The data cover 7 point defects in crystals that contain manganese. Their defect formation energy and maximum atomic spin moment were computed in VASP at the LDA level.

\begin{tabular}{lrrrr}
\hline
crystal & crystal structure & defect & defect formation energy (eV) & max. spin moment of an atom (μB) \\
\hline
TiMnPd2Sb2 & R3m & Pd-on-Ti antisite, cell of 24 atoms & 1.2 & 3.80 \\
MnFeCoSi & F-43m & Co-on-Si antisite, cell of 32 atoms & 2.0 & 2.20 \\
MnS & rock salt & Mn vacancy, cell of 31 atoms & -1.7 & 3.23 \\
MnCo2Si & Heusler & Mn vacancy, cell of 31 atoms & 0.7 & 2.74 \\
MnPd & CsCl type & Mn vacancy, cell of 31 atoms & 0.4 & 3.56 \\
Mg3MnTe4 & P-4m2 & H interstitial, cell of 33 atoms & 0.3 & 3.93 \\
KLiMnO2 & C2/m & Li vacancy, cell of 29 atoms & 1.3 & 4.05 \\
\hline
\end{tabular}

The largest maximum atomic spin moment in the table belongs to the Li vacancy in KLiMnO2, at 4.05 μB. The smallest belongs to the Co-on-Si antisite in MnFeCoSi, at 2.20 μB. No clear link between the defect formation energy and the maximum atomic spin moment appears in these data. The pure elements serve as the source and sink of exchanged atoms. All defects are neutral.